Each of the 8 crystals of space group P-6m2 in the table was calculated with PBEsol in VASP, and the table gives the resulting transverse speed of sound, elastic constant C12 and isotopically pure lattice thermal conductivity at 300 K.

```
crystal    transverse speed of sound (km/s)  C12 (GPa)  lattice thermal conductivity at 300 K, single isotopes (W/(m K))
BaLiBi                                  1.8         16                                                              3.09
CsZnSb                                  1.9         24                                                              2.13
CsZnAs                                  2.1         28                                                              2.72
BaLiAs                                  2.3         22                                                              3.34
LaLuO3                                  2.5         94                                                             11.20
LaScO3                                  3.0        104                                                              9.95
ScGaIn2O6                               3.3        160                                                             12.80
MgZnO2                                  3.4        138                                                             29.38
```

As a rule, though not without exceptions, the isotopically pure lattice thermal conductivity at 300 K is higher for crystals whose transverse speed of sound is higher. A departure from this pattern is seen for CsZnSb and BaLiBi. Their transverse speeds of sound are 1.9 km/s and 1.8 km/s, so CsZnSb has the higher transverse speed of sound, but the isotopically pure lattice thermal conductivities at 300 K are 2.13 W/(m K) and 3.09 W/(m K), so the isotopically pure lattice thermal conductivity at 300 K of CsZnSb is lower.